### Calculated surface energy and mean nearest-neighbour distance for films with (11-20) faces

For 17 films with (11-20) faces, the surface energy and mean nearest-neighbour distance were computed at the PBEsol level with VASP. The table gives the results.

```
crystal           crystal structure   film  surface energy (J/m²)  mean nearest-neighbour distance (Å)
LiSbTe2(11-20)                 R-3m  6.4 Å                  0.530                                 2.92
KSn2AsBr2(11-20)              P-6m2  4.2 Å                  0.214                                 2.86
Pb2SeS(11-20)                  R-3m  4.2 Å                  0.266                                 2.73
Al3GaSb4(11-20)                 R3m  6.5 Å                  0.638                                 2.66
InNiAg(11-20)                  P3m1  6.6 Å                  1.039                                 2.64
ZnTe(11-20)                wurtzite  8.5 Å                  0.293                                 2.58
SrGaCu2(11-20)                 R-3m  4.2 Å                  1.022                                 2.57
MgCdSe2(11-20)                 P3m1  8.5 Å                  0.375                                 2.55
CaSi2(11-20)                   R-3m  3.8 Å                  1.018                                 2.47
MgCu3(11-20)                   R-3m  5.4 Å                  1.147                                 2.47
AlInAs2(11-20)                 P3m1  4.1 Å                  0.514                                 2.46
NiCu3(11-20)                   R-3m  5.0 Å                  2.148                                 2.41
FeNi(11-20)                    R-3m  4.9 Å                  2.616                                 2.39
Al2GaP3(11-20)                 P3m1  7.7 Å                  0.941                                 2.33
CrAgS2(11-20)                   R3m  6.9 Å                  0.728                                 2.31
Ta2AlC(11-20)                  R-3m  9.2 Å                  2.775                                 2.30
TaNbC2(11-20)                 P-6m2  5.5 Å                  2.302                                 2.07
```

Of all entries, Ta2AlC(11-20) has the highest surface energy, 2.775 J/m², and KSn2AsBr2(11-20) the lowest, 0.214 J/m². The table shows a tendency for the surface energy to drop as the mean nearest-neighbour distance rises. InNiAg(11-20) and AlInAs2(11-20) go against this tendency. InNiAg(11-20) has the larger mean nearest-neighbour distance (2.64 Å against 2.46 Å), yet its surface energy, 1.039 J/m², is higher than that of AlInAs2(11-20), 0.514 J/m². MgCu3(11-20) and CrAgS2(11-20) do not follow the tendency either. MgCu3(11-20) reaches the larger mean nearest-neighbour distance of the two (2.47 Å against 2.31 Å), yet its surface energy (1.147 J/m²) is higher than that of CrAgS2(11-20) (0.728 J/m²). Al2GaP3(11-20) and Ta2AlC(11-20) nearly match in mean nearest-neighbour distance (2.33 Å and 2.30 Å). In surface energy they are clearly apart, with 0.941 J/m² for Al2GaP3(11-20) and 2.775 J/m² for Ta2AlC(11-20). The 3 crystals that contain nickel have a mean surface energy of 1.934 J/m², the others one of 0.912 J/m².